# Films that contain oxygen: minimum direct gap, ionisation energy and electron affinity

The minimum direct gap, ionisation energy and electron affinity shown here for 7 films that contain oxygen were not measured but calculated, with HISS+SOC as implemented in the unnamed code. These calculations were performed on structures relaxed in advance with HSE06.

| crystal | crystal structure | film | minimum direct gap (eV) | ionisation energy (eV) | electron affinity (eV) |
|---|---|---|---|---|---|
| HfO2(010) | Pnma | 8.2 Å | 6.5 | 8.904 | 2.618 |
| Ba4P2O(110) | Cmce | 9.7 Å | 1.6 | 2.816 | 1.292 |
| BiVO4(100) | I4_1/amd | 11.0 Å | 4.1 | 8.670 | 4.647 |
| ScZrTaO6(100) | P4_2nm | 7.2 Å | 6.0 | 9.426 | 3.571 |
| Ba3Lu2O6(101) | I4/mmm | 8.4 Å | 4.5 | 5.448 | 1.048 |
| NbGaO4(001) | P2/c | 12.4 Å | 5.1 | 8.594 | 3.513 |
| CaSnO3(10-11) | R-3 | 18.2 Å | 4.7 | 6.666 | 2.001 |

Crystals with a larger minimum direct gap generally also had a higher ionisation energy. A comparison of CaSnO3(10-11) and BiVO4(100) gave a contrary result: CaSnO3(10-11) had a larger minimum direct gap (4.7 eV, against 4.1 eV for BiVO4(100)), but its ionisation energy was lower (6.666 eV, against 8.670 eV).